Listed here are 15 crystals of three elements with their mean nearest-neighbour distance and density. These are calculated values, obtained with PET-OMat-S in UPET, not measurements. The mean atomic mass is not a result of the calculations. It follows directly from the chemical formula.

```
crystal             mean nearest-neighbour distance (Å)  mean atomic mass (u)  density (g/cm³)
LaAl3C3 (P6_3/mmc)                                 2.14                  36.6            4.471
Mn2WSn (Heusler)                                   2.64                 103.1           12.090
NbRuN2 (P-6)                                       2.03                  55.5            8.220
GdScTe2 (R-3m)                                     3.00                 114.4            6.764
Tl2WCl6 (Fm-3m)                                    2.65                  89.5            5.179
B2SbAs (R3m)                                       2.13                  54.6            5.588
SiSn3O8 (P2)                                       1.92                  42.7            6.354
Mg4ZnPd (C2/m)                                     2.77                  44.8            3.994
LiGaTe2 (P-4m2)                                    2.69                  83.0            4.534
MnCuB8 (C2/m)                                      1.78                  20.5            4.360
CaMoO4 (I4_1/a)                                    1.90                  33.3            4.119
GdCuPb (P6_3/mmc)                                  2.87                 142.7           10.162
EuPd2Sn2 (P4/nmm)                                  2.83                 120.4            8.558
TiAl6W (C2/m)                                      2.70                  49.2            5.303
YAlSi (Cmcm)                                       2.75                  48.0            4.043
```

As a rule, crystals with a larger mean nearest-neighbour distance also have a higher mean atomic mass, though the tendency is not strict. Compare Mg4ZnPd with Mn2WSn: the mean nearest-neighbour distance of Mg4ZnPd is larger (2.77 Å against 2.64 Å), while its mean atomic mass is lower (44.8 u against 103.1 u). This runs against the tendency. Of the crystals listed, GdScTe2 has the largest mean nearest-neighbour distance, at 3.00 Å, and MnCuB8 has the smallest mean nearest-neighbour distance, at 1.78 Å.